## Results for films with (11-20) faces: band gap, mean nearest-neighbour distance and work function

Listed here are band gap, mean nearest-neighbour distance and work function for 14 films with (11-20) faces. The values were obtained from calculations with PBE in VASP.

```
crystal           crystal structure                    film  band gap (eV)  mean nearest-neighbour distance (Å)  work function (eV)
Ti2C(11-20)                    R-3m                   7.7 Å            0.0                               2.0634                 3.1
Sc2TaNbN4(11-20)              P-6m2                   7.7 Å            0.0                               2.1034                 3.4
ZrTe(11-20)                 WC type                  15.2 Å            0.0                               2.9080                 3.6
Bi(11-20)                      R-3m                   4.6 Å            0.0                               3.0729                 4.0
Al(11-20)                       hcp                  21.5 Å            0.0                               2.8044                 4.1
InPdSn(11-20)                  P3m1                   6.8 Å            0.0                               2.6855                 4.2
Mg2ZnAl3(11-20)                   –  9 Å, Zn at the surface            0.0                               2.7923                 4.2
TaN(11-20)                  WC type                   7.3 Å            0.0                               2.1521                 4.4
ZnSnBi2(11-20)                  R3m                   7.0 Å            0.0                               2.8255                 4.4
ZnPtSn2(11-20)                P-3m1                   6.6 Å            0.0                               2.6739                 4.4
FeNi2Pt(11-20)                P-6m2                   5.3 Å            0.0                               2.4661                 4.6
MgPtO2(11-20)                  R-3m                   5.9 Å            0.0                               1.9500                 4.7
Ir(11-20)                       hcp                   8.3 Å            0.0                               2.6089                 5.0
Co2PBr(11-20)                 P-6m2                   9.8 Å            0.0                               2.2403                 5.4
```

In these data, the work function gives no clear indication of the mean nearest-neighbour distance. Bi(11-20) shows the largest mean nearest-neighbour distance of the table and MgPtO2(11-20) the smallest.